The table below lists the density and maximum atomic spin moment of 10 crystals of space group Immm, as calculated with PBEsol in VASP. The mean atomic mass is included for reference. It is determined by the formula, not by the calculations.

| crystal | density (g/cm³) | max. spin moment of an atom (μB) | mean atomic mass (u) |
|---|---|---|---|
| Ru3SiO8 | 6.54 | 0.63 | 38.27 |
| VSn3O8 | 6.38 | 0.96 | 44.59 |
| CoMo3 | 10.13 | 1.01 | 86.70 |
| Zr3V2N5 | 6.92 | 1.11 | 44.56 |
| VWO4 | 7.92 | 1.17 | 49.80 |
| V2MoSnO8 | 5.72 | 1.31 | 37.04 |
| Ti2NbVO8 | 4.81 | 1.47 | 30.63 |
| AlCo2Ir | 11.58 | 1.54 | 84.27 |
| FeCo5NiPt | 11.21 | 2.75 | 75.54 |
| EuZnGe | 7.52 | 6.52 | 96.66 |

The data indicate that density and mean atomic mass tend to increase together. A higher density is mostly accompanied by a higher mean atomic mass. One exception is FeCo5NiPt, compared with EuZnGe. Although the density of FeCo5NiPt is higher (11.21 g/cm³ against 7.52 g/cm³), its mean atomic mass (75.54 u) is lower than that of EuZnGe (96.66 u). EuZnGe is less dense than FeCo5NiPt although its atoms are heavier. The reason is that they take up more room, with a volume per atom of 21.4 Å³ against 11.2 Å³. Averaged over the 3 crystals that contain cobalt, the density is 10.97 g/cm³. For the others, the average is 6.54 g/cm³. Of the crystals in the table, AlCo2Ir has the highest density, at 11.58 g/cm³, and Ti2NbVO8 has the lowest, at 4.81 g/cm³.

Whether all of these crystals can be made is not shown by calculations of this kind. Several may exist only on paper.